The change in volume per atom and distance to the site's neighbours shown for these 16 point defects in crystals that contain niobium come from r2SCAN calculations run in VASP.

| crystal | crystal structure | defect | change in volume (%) | mean distance to neighbours (Å) |
|---|---|---|---|---|
| KNbO3 | R3m | Ti-doped, cell of 35 atoms | -1.1 | 1.8837 |
| TaNbC2 | R-3m | O-doped, cell of 28 atoms | 0.4 | 2.3745 |
| ZrNb3C4 | R-3m | 6.25% P | 2.8 | 2.4521 |
| TaNbAsP | Pc | 25% O | -4.3 | 2.4526 |
| TaNbN2 | P-3m1 | 25% S | 9.8 | 2.5073 |
| TaNb2P3 | Fdd2 | 16.7% Zr | 1.0 | 2.5938 |
| Ta3Nb2VAs3P3 | C2 | 16.7% Ge | 0.1 | 2.6004 |
| Nb4AsP3 | C2 | 8.33% Si | 0.4 | 2.6043 |
| NbAs | I4_1md | Si-doped, cell of 36 atoms | -0.2 | 2.6093 |
| TaNbP2 | Imm2 | 16.7% Ge | 2.0 | 2.6120 |
| NbCuWMo | F-43m | Fe-doped, cell of 32 atoms | -0.1 | 2.6860 |
| Nb3AsP2 | C2 | Te-doped, cell of 36 atoms | 1.8 | 2.6869 |
| Nb3Ga2 | P4/mbm | Ta-doped, cell of 30 atoms | -0.1 | 2.7251 |
| Nb | bcc | V-doped, cell of 32 atoms | -0.8 | 2.8087 |
| LiNbO2 | P6_3/mmc | Br-doped, cell of 32 atoms | 30.3 | 2.9819 |
| NbPb2 | P6_222 | 16.7% Mo | -0.7 | 3.1281 |

The change in volume per atom does not follow the distance to the site's neighbours in any clear way here. Of the crystals listed, Br-doped LiNbO2 has the largest change in volume per atom, at 30.3 %, and TaNbAsP with 25% O the smallest, at -4.3 %.